Calculations with LDA in VASP supplied the density of states near the Fermi level and work function of the 12 films that contain nickel shown in the table. Before these calculations, the structures had been relaxed using PBEsol.

| crystal | crystal structure | film | DOS within 0.2 eV of the Fermi level (states/eV per atom) | work function (eV) |
|---|---|---|---|---|
| Al2NiCu(110) | P4/mmm | 10.2 Å | 0.33 | 4.826 |
| NiCu(11-20) | WC type | 7.4 Å | 1.25 | 4.921 |
| In3Ni2(0001) | P-3m1 | 10.5 Å | 0.47 | 4.379 |
| LaNi2Ge2(100) | I4/mmm | 8.3 Å | 0.64 | 4.133 |
| Ti2Ni(111) | – | 10 Å, Ti at the surface | 1.79 | 3.160 |
| Co3Ni3Pd2Pt(11-20) | – | 8 Å, Pt at the surface | 1.38 | 5.193 |
| Ni2SbAs(11-20) | P-6m2 | 11.3 Å | 0.59 | 4.996 |
| NiCu2(010) | – | 11 Å, Cu at the surface | 0.75 | 5.118 |
| NiPdGe2(100) | Pmn2_1 | 7.0 Å | 0.46 | 4.816 |
| Co2NiSi6(10-10) | P-3m1 | 13.1 Å | 0.37 | 5.105 |
| TiNiGe2(100) | Pmn2_1 | 3.9 Å | 0.65 | 4.737 |
| TiAlNiRu(110) | P4mm | 6.4 Å | 0.49 | 4.834 |

Among the crystals listed, Ti2Ni(111) has the highest density of states near the Fermi level, at 1.79 states/eV per atom, and Al2NiCu(110) the lowest density of states near the Fermi level, at 0.33 states/eV per atom. The density of states near the Fermi level does not follow the work function in any evident manner here. Although their work function is almost equal (4.921 eV for NiCu(11-20), 4.996 eV for Ni2SbAs(11-20)), the two crystals differ markedly in density of states near the Fermi level, with 1.25 states/eV per atom and 0.59 states/eV per atom.